Listed below are 11 crystals of space group Imm2 that contain nitrogen together with their volume per atom, formation energy and density, as obtained from calculations with PBEsol in Quantum ESPRESSO. No calculation is involved in the mean atomic mass, which is fixed by the chemical formula.

```
crystal      mean atomic mass (u)  volume per atom (Å³)  formation energy (eV/atom)  density (g/cm³)
Ta3CN2                      97.15                  11.4                      -1.029             14.1
HfNbMoN3                    68.23                  10.7                      -1.192             10.6
TaCrN2                      65.24                   9.3                      -1.012             11.6
TaNb5N6                     60.79                  10.6                      -1.370              9.5
Zr2HfTiNbN5                 57.17                  11.0                      -1.795              8.6
Hf3Si3N8                    52.27                  11.1                      -1.227              7.8
Ga3P2N                      47.52                  16.8                      -0.348              4.7
YScGaN3                     40.93                  11.8                      -1.279              5.8
BaSi6N8                     27.86                  12.0                      -1.280              3.9
Na3PN2O6                    18.66                  14.3                      -1.213              2.2
Na2LiN3O6                   15.91                  12.3                      -0.953              2.1
```

- In general, the density is lower where the volume per atom is larger.
- A counterexample is provided by Ta3CN2 and TaNb5N6. The former has the larger volume per atom, 11.4 Å³ as opposed to 10.6 Å³, but the higher density, 14.1 g/cm³ as opposed to 9.5 g/cm³.
- Ta3CN2 has the larger volume per atom, yet it is denser than TaNb5N6. Its atoms are heavier on average (97.15 u against 60.79 u), and that accounts for the difference in density.
- Among the entries, Ga3P2N has the largest volume per atom, at 16.8 Å³, and TaCrN2 has the smallest volume per atom, at 9.3 Å³.
- Averaged over the 3 crystals that contain tantalum, the volume per atom is 10.4 Å³. The average for the other crystals is 12.5 Å³.

Not all of these crystals need exist in practice. Calculations of this kind cannot show whether they can be made, and some exist only on paper.